The ionisation energy, electron affinity and minimum direct gap given below for 12 films that contain sodium were obtained from LDA calculations performed with CP2K. Prior to these calculations, the geometries were optimised with PBEsol.

| crystal | crystal structure | film | ionisation energy (eV) | electron affinity (eV) | minimum direct gap (eV) |
|---|---|---|---|---|---|
| NaTlGeF6(110) | F-43m | 11.7 Å | 7.857 | 2.8 | 5.13 |
| K3Na2Cl5(010) | Immm | 9.1 Å | 6.518 | 1.7 | 4.78 |
| NaN3(100) | C2/m | 11.8 Å | 5.782 | 1.8 | 4.12 |
| NaSc2AgO4(010) | C2/m | 8.0 Å | 5.151 | 2.6 | 2.74 |
| NaAgCl2(110) | P4/mmm | 8.3 Å | 5.285 | 4.2 | 2.58 |
| Na3VO4(100) | I-42m | 12.5 Å | 5.496 | 3.3 | 2.20 |
| NaBS2(010) | P2_1/c | 8.2 Å | 5.112 | 3.1 | 2.04 |
| Na3AsS4(001) | I-43m | 14.0 Å | 5.946 | 4.5 | 1.50 |
| NaBiTe2(11-20) | R3m | 10.5 Å | 5.161 | 4.3 | 0.96 |
| NaSnN(11-20) | P6_3mc | 6.6 Å | 3.563 | 2.8 | 0.79 |
| NaLaCd4P4(100) | P2/m | 21.0 Å | 4.531 | 3.8 | 0.73 |
| Na6BiSb(11-20) | P-6m2 | 5.4 Å | 3.152 | 2.7 | 0.40 |

The values of minimum direct gap span the interval between 0.40 eV, for Na6BiSb(11-20), and 5.13 eV, for NaTlGeF6(110). Crystals with a larger minimum direct gap generally also have a higher ionisation energy, although the trend is not without exceptions. NaSc2AgO4(010) and Na3AsS4(001) provide a counterexample. The minimum direct gap of NaSc2AgO4(010) is larger (2.74 eV against 1.50 eV), but the ionisation energy of NaSc2AgO4(010) is lower (5.151 eV against 5.946 eV).